### Change in volume per atom and distance to the site's neighbours for a set of point defects in crystals that contain cadmium

For 11 point defects in crystals that contain cadmium, change in volume per atom and distance to the site's neighbours were computed with Quantum ESPRESSO 7.5 at the PBEsol level and are collected below.

| crystal | crystal structure | defect | change in volume (%) | mean distance to neighbours (Å) |
|---|---|---|---|---|
| Zn3Cd2O5 | I-4m2 | 16.7% In | 3.80 | 2.08 |
| Al2CdS4 | spinel | 25% Mg | 2.25 | 2.54 |
| Mg3Cd3Te5Se | P3m1 | Sb-doped, cell of 36 atoms | 1.53 | 3.02 |
| CdHgTeSe | Pmm2 | 25% Br | 1.45 | 2.98 |
| Cd3Se2S | P-3m1 | As-doped, cell of 24 atoms | 0.88 | 2.75 |
| BaCd11 | I4_1/amd | Hg-doped, cell of 24 atoms | 0.12 | 3.18 |
| Zn2CdO3 | P6_3mc | N-doped, cell of 36 atoms | -0.01 | 2.08 |
| Cd2TeSe | R3m | Au-doped, cell of 28 atoms | -1.02 | 2.66 |
| CsCdF3 | cubic perovskite | 14.3% Al | -1.41 | 1.85 |
| CdTe | zinc blende | Pd-doped, cell of 32 atoms | -1.71 | 2.63 |
| CdPb4Se5 | I4/mmm | 25% Al | -6.22 | 2.84 |

No clear relation between distance to the site's neighbours and change in volume per atom is apparent in this table. Among all entries, Zn3Cd2O5 with 16.7% In has the largest change in volume per atom at 3.80 %, while CdPb4Se5 with 25% Al has the smallest at -6.22 %.